For 14 crystals of space group P4/m, the table gives the minimum optical phonon frequency, lattice parameter a, elastic constant C44 and elastic constant C13 that MACE 0.3.16 yields at the MACE-MPA-0 level.

```json
[
  {"crystal": "HfGe2SnO6", "min. optical phonon at Γ (cm⁻¹)": -247, "a (Å)": 5.61, "C44 (GPa)": 63, "C13 (GPa)": 98},
  {"crystal": "Ti4NbRu5", "min. optical phonon at Γ (cm⁻¹)": 118, "a (Å)": 6.93, "C44 (GPa)": 75, "C13 (GPa)": 158},
  {"crystal": "Sr2HfNbO6", "min. optical phonon at Γ (cm⁻¹)": 45, "a (Å)": 5.77, "C44 (GPa)": 70, "C13 (GPa)": 96},
  {"crystal": "Sr2NbSnO6", "min. optical phonon at Γ (cm⁻¹)": 24, "a (Å)": 5.75, "C44 (GPa)": 67, "C13 (GPa)": 79},
  {"crystal": "Sr2HfTiO6", "min. optical phonon at Γ (cm⁻¹)": -249, "a (Å)": 5.66, "C44 (GPa)": 99, "C13 (GPa)": 105},
  {"crystal": "Sr2ZrSnO6", "min. optical phonon at Γ (cm⁻¹)": 38, "a (Å)": 5.79, "C44 (GPa)": 82, "C13 (GPa)": 87},
  {"crystal": "CaZrB4C4", "min. optical phonon at Γ (cm⁻¹)": 127, "a (Å)": 5.30, "C44 (GPa)": 57, "C13 (GPa)": 39},
  {"crystal": "Li2BiSbO6", "min. optical phonon at Γ (cm⁻¹)": -198, "a (Å)": 5.53, "C44 (GPa)": 47, "C13 (GPa)": 49},
  {"crystal": "Fe5CuRh4", "min. optical phonon at Γ (cm⁻¹)": 82, "a (Å)": 6.69, "C44 (GPa)": 109, "C13 (GPa)": 176},
  {"crystal": "HfCd2SnO6", "min. optical phonon at Γ (cm⁻¹)": -102, "a (Å)": 5.64, "C44 (GPa)": 64, "C13 (GPa)": 113},
  {"crystal": "Sr2ZrHfO6", "min. optical phonon at Γ (cm⁻¹)": 24, "a (Å)": 5.81, "C44 (GPa)": 89, "C13 (GPa)": 93},
  {"crystal": "Co4PdPt5", "min. optical phonon at Γ (cm⁻¹)": 18, "a (Å)": 7.21, "C44 (GPa)": 93, "C13 (GPa)": 175},
  {"crystal": "Y4AlPd4Bi", "min. optical phonon at Γ (cm⁻¹)": 56, "a (Å)": 7.61, "C44 (GPa)": 31, "C13 (GPa)": 70},
  {"crystal": "Sr2HfSnO6", "min. optical phonon at Γ (cm⁻¹)": 51, "a (Å)": 5.76, "C44 (GPa)": 88, "C13 (GPa)": 88}
]
```

At 109 GPa, the elastic constant C44 of Fe5CuRh4 exceeds that of every other crystal here, and at 31 GPa, the elastic constant C44 of Y4AlPd4Bi falls below all the rest. Where the elastic constant C44 is higher, the elastic constant C13 is usually higher too. An exception is Sr2HfSnO6, whose elastic constant C44 of 88 GPa is higher than that of HfCd2SnO6 (64 GPa), while its elastic constant C13, 88 GPa, is lower than that of HfCd2SnO6, 113 GPa. The phonon table uses negative numbers for imaginary frequencies. Each of these signals that the structure, as given, is not stable in this form.